The following table holds 7 crystals that contain indium. For each of them the volume per atom, formation energy and density were calculated with SCAN+rVV10, and the program used was VASP 6.6.1.

| crystal | volume per atom (Å³) | formation energy (eV/atom) | density (g/cm³) |
|---|---|---|---|
| MgGaInO4 (R3m) | 11.5 | -2.332 | 5.612 |
| Al2GaInN4 (P3m1) | 11.8 | -0.985 | 5.179 |
| InNiAuSn (P3m1) | 18.9 | -0.279 | 10.721 |
| InBiS3 (R3m) | 24.0 | -0.543 | 5.811 |
| AlGaIn4As6 (P3m1) | 26.2 | -0.321 | 5.310 |
| In4BiAs3 (P-43m) | 30.1 | -0.202 | 6.149 |
| In2BiSb (P-4m2) | 36.0 | -0.095 | 6.458 |

As a rule of thumb, a higher formation energy goes with a higher density in this table, with some exceptions. Al2GaInN4 and MgGaInO4 go against the tendency. Although the formation energy of Al2GaInN4 is higher (-0.985 eV/atom versus -2.332 eV/atom), its density is lower than that of MgGaInO4 (5.179 g/cm³ versus 5.612 g/cm³). Of all the crystals in the table, InNiAuSn has the highest density, 10.721 g/cm³, and Al2GaInN4 the lowest, 5.179 g/cm³.